**Crystals that contain calcium: densities of states near the Fermi level**

We calculated densities of states near the Fermi level for 6 crystals that contain calcium with PBEsol+D3(BJ), using GPAW, and put the results in the table below. The geometries come from an earlier relaxation with PBE. The mean atomic mass is fixed by the formula alone and isn't an output of the calculations.

```
crystal     structure  mean atomic mass (u)  DOS within 0.2 eV of the Fermi level (states/eV per atom)
CaAl2Ge2        P-3m1                  47.9                                                        0.1
CaBe2Ge2       P4/nmm                  40.7                                                        0.1
BaCaCu2O4        Amm2                  46.1                                                        0.2
Ca3Hg3As2P        P-6                 100.3                                                        0.4
CaZnSn2        P4/mmm                  85.7                                                        0.5
CaHgSn2        P4/mmm                 119.5                                                        0.5
```

Roughly speaking, crystals with a higher mean atomic mass tend to have a higher density of states near the Fermi level too. It doesn't hold for CaAl2Ge2 compared with BaCaCu2O4. Its mean atomic mass is higher (47.9 u against 46.1 u), yet its density of states near the Fermi level, at 0.1 states/eV per atom, is lower than that of BaCaCu2O4, at 0.2 states/eV per atom.